Using the unnamed code with r2SCAN+D3(BJ), we computed the change in volume per atom and distance to the site's neighbours of 6 point defects in crystals that contain silicon. The table summarizes the results.

```
crystal    crystal structure                     defect  change in volume (%)  mean distance to neighbours (Å)
Ta4SiC3             P6_3/mmc                     25% As                  0.35                             2.64
Si3Ge3Sn2               P3m1                     25% In                 -0.44                             2.60
SiS2               CdI2 type                   4.17% Nb                  0.92                             2.45
SiGe13                   R3m                   2.56% Ga                 -0.04                             2.42
SiGe6Sn5                P31m  C-doped, cell of 36 atoms                 -3.22                             2.23
Si4GeC3                P-43m  B-doped, cell of 64 atoms                 -1.08                             1.87
```

In this set, the distance to the site's neighbours is largest for Ta4SiC3 with 25% As (2.64 Å) and smallest for B-doped Si4GeC3 (1.87 Å). As the change in volume per atom rises, the distance to the site's neighbours mostly rises too, though not in every case. Compare SiS2 with 4.17% Nb and Ta4SiC3 with 25% As: SiS2 with 4.17% Nb has the larger change in volume per atom, 0.92 % against 0.35 %, yet its distance to the site's neighbours of 2.45 Å is smaller than the 2.64 Å found for Ta4SiC3 with 25% As.